Calculations with PBE in Elk 10.4.9 yield the Fermi velocity and density of states near the Fermi level of the 9 crystals of the CsCl type in the table. All structures used here had previously been relaxed with r2SCAN. The mean atomic mass comes from the formula, not from the calculations.

| crystal | mean Fermi velocity (×10⁵ m/s) | DOS within 0.2 eV of the Fermi level (states/eV per atom) | mean atomic mass (u) |
|---|---|---|---|
| LiMg | 8.97 | 0.413 | 15.62 |
| AlNi | 7.31 | 0.415 | 42.84 |
| MgAg | 12.69 | 0.283 | 66.09 |
| AlPd | 10.48 | 0.316 | 66.70 |
| TiPd | 3.63 | 1.529 | 77.14 |
| PdRu | 4.78 | 1.099 | 103.75 |
| MgAu | 13.04 | 0.273 | 110.64 |
| AlPt | 9.39 | 0.335 | 111.03 |
| NaPb | 11.80 | 0.425 | 115.09 |

A higher density of states near the Fermi level mostly goes with a lower Fermi velocity. The tendency does not hold for NaPb and LiMg: the density of states near the Fermi level of NaPb is higher (0.425 states/eV per atom against 0.413 states/eV per atom), but its Fermi velocity, 11.80 ×10⁵ m/s, is higher than that of LiMg, 8.97 ×10⁵ m/s. The Fermi velocity follows no single direction in the series AlNi 7.31 ×10⁵ m/s, AlPd 10.48 ×10⁵ m/s, AlPt 9.39 ×10⁵ m/s, where one element moves down its group.